Below are the effective hole mass and minimum direct gap of 8 crystals that contain zirconium. These were computed, not measured. We used rev-vdW-DF2 as run in CP2K 2026.2. We did not relax the structures here. That had been done earlier with PBE+D3(BJ). The mean atomic mass in the table followed directly from each formula.

```
crystal     structure  hole mass (mₑ)  mean atomic mass (u)  minimum direct gap (eV)
ZrHfSi2O8        Amm2           1.404                    38                    3.088
ZrHfN2Cl2        C2/m           0.953                    61                    2.324
ZrHfSn2S8          Pm           0.559                    64                    1.120
ZrHfSnS6         P3m1           0.666                    65                    1.503
ZrSeS            P3m1           0.312                    67                    1.191
ZrHfSeS3           Pm           0.597                    74                    0.763
ZrHf2Se2S4       C2/m           0.538                    82                    0.799
ZrHf2Se4S2         Cm           0.329                    92                    0.624
```

The minimum direct gap ranged from 0.624 eV for ZrHf2Se4S2 to 3.088 eV for ZrHfSi2O8. We saw a tendency in the table. Where the minimum direct gap was larger, the mean atomic mass was mostly lower.

The tendency failed for ZrHfSnS6 and ZrHfSn2S8. ZrHfSnS6 had a larger minimum direct gap (1.503 eV against 1.120 eV). But its mean atomic mass of 65 u was higher than the 64 u of ZrHfSn2S8. The 4 crystals that contain selenium had a mean minimum direct gap of 0.844 eV. The others averaged 2.009 eV.